Here we look at 10 oxygen interstitials. For each one, the defect formation energy and gap between filled and empty levels were calculated with PBEsol, using VASP.

```
crystal     crystal structure                                                                      defect  defect formation energy (eV)  gap between filled and empty levels (eV)
Ge                   P6_3/mmc  O interstitial, +1.5% biaxial strain in the (0001) plane, cell of 37 atoms                          −1.6                                      0.00
GaAs                 wurtzite                                            O interstitial, cell of 37 atoms                          −1.0                                      0.49
ZnHgS2                    R3m                                            O interstitial, cell of 29 atoms                          −0.3                                      0.45
SnC                  wurtzite                                            O interstitial, cell of 37 atoms                           0.0                                      0.95
CsAuCl3                I4/mmm                                            O interstitial, cell of 31 atoms                           1.0                                      0.33
MgZnCd2O4                  Pm                                            O interstitial, cell of 33 atoms                           1.0                                      0.50
Al3Ga2InN6                 Cm                                            O interstitial, cell of 37 atoms                           1.1                                      1.98
V2MnO6                   C2/m                                            O interstitial, cell of 28 atoms                           1.2                                      0.51
AlInO3                    R32                                            O interstitial, cell of 41 atoms                           1.7                                      2.31
BaNaZrNbO6              F-43m                                            O interstitial, cell of 31 atoms                           2.9                                      0.67
```

The largest gap between filled and empty levels in this table is that of the O interstitial in AlInO3, 2.31 eV, while the smallest is that of the O interstitial in Ge, 0.00 eV. As a rule, crystals with a higher defect formation energy also have a larger gap between filled and empty levels, though there are exceptions. Compared with the O interstitial in GaAs, the O interstitial in CsAuCl3 has the higher defect formation energy (1.0 eV against −1.0 eV), yet its gap between filled and empty levels of 0.33 eV is smaller than the 0.49 eV of the O interstitial in GaAs. We see this again for the O interstitial in V2MnO6 and the O interstitial in SnC. Here the O interstitial in V2MnO6 has the higher defect formation energy, 1.2 eV compared with 0.0 eV for the O interstitial in SnC. Even so, its gap between filled and empty levels is smaller, at 0.51 eV as opposed to 0.95 eV. Each defect is neutral, and its energy is given for atoms exchanged with the pure elements.